### Computed mean nearest-neighbour distance and surface energy of films that contain chlorine

The table lists the mean nearest-neighbour distance and surface energy of 13 films that contain chlorine, which we calculate with MACE-MPA-0 in MACE 0.3.16.

```
crystal          crystal structure    film  mean nearest-neighbour distance (Å)  surface energy (J/m²)
RbCl(001)                rock salt   6.7 Å                               3.2900                  0.132
Ca2CuCl2O2(100)             I4/mmm   5.7 Å                               2.3256                  0.885
GdCl3(0001)                 P6_3/m   4.1 Å                               2.7560                  0.003
YClO(100)                   P4/nmm   9.7 Å                               2.4140                  0.707
Na2MnCl4(010)                 Pbam   6.0 Å                               2.5617                  0.254
Mg2PCl(11-20)                P-6m2   9.0 Å                               2.5837                  0.294
Cs4TlCl5(110)                   I4  22.7 Å                               3.3071                  0.205
SrClF(100)                  P4/nmm  10.4 Å                               2.6307                  0.421
AgCl(001)                rock salt  10.9 Å                               2.7853                  0.143
Cs2MoCl6(111)                Fm-3m   6.1 Å                               2.6804                  0.048
ThCl4(110)                I4_1/amd  14.9 Å                               2.7153                  0.163
TlCl(001)                rock salt  12.7 Å                               2.9801                  0.080
Na3BrCl2(11-20)              P-6m2   4.0 Å                               2.6601                  0.155
```

The surface energy reaches its maximum for Ca2CuCl2O2(100) (0.885 J/m²) and its minimum for GdCl3(0001) (0.003 J/m²). Where the surface energy is higher, the mean nearest-neighbour distance is usually smaller. An exception is Cs4TlCl5(110), whose surface energy of 0.205 J/m² is higher than that of Cs2MoCl6(111) (0.048 J/m²), while its mean nearest-neighbour distance, 3.3071 Å, is larger than that of Cs2MoCl6(111), 2.6804 Å.